Crystals of space group P3m1 compared by mean nearest-neighbour distance and bulk modulus

The table collects calculated mean nearest-neighbour distance and bulk modulus for 10 crystals of space group P3m1. The method was PBEsol, and the program Quantum ESPRESSO 7.5.

\begin{tabular}{lrr}
\hline
crystal & mean nearest-neighbour distance (Å) & bulk modulus (GPa) \\
\hline
MgZn2CdO4 & 1.99 & 127.1 \\
MgZnCdS3 & 2.40 & 64.0 \\
Zn2BeS3 & 2.20 & 84.0 \\
Cd2HgTe3 & 2.82 & 41.5 \\
GaIn2As2P & 2.49 & 62.3 \\
MgCdTe2 & 2.80 & 38.7 \\
MgBeCdS3 & 2.29 & 65.2 \\
Cd2HgTeS2 & 2.57 & 51.6 \\
Zn2CdSe3 & 2.47 & 59.8 \\
Zn2BeSeS2 & 2.23 & 77.9 \\
\hline
\end{tabular}

As a rule, though not always, the crystals whose bulk modulus is higher are those whose mean nearest-neighbour distance is smaller. The tendency has exceptions. One is Cd2HgTe3, which has a higher bulk modulus than MgCdTe2 (41.5 GPa against 38.7 GPa) but a mean nearest-neighbour distance of 2.82 Å, larger than the 2.80 Å of MgCdTe2. Looking down the column for mean nearest-neighbour distance, we find the largest value for Cd2HgTe3 (2.82 Å) and the smallest for MgZn2CdO4 (1.99 Å).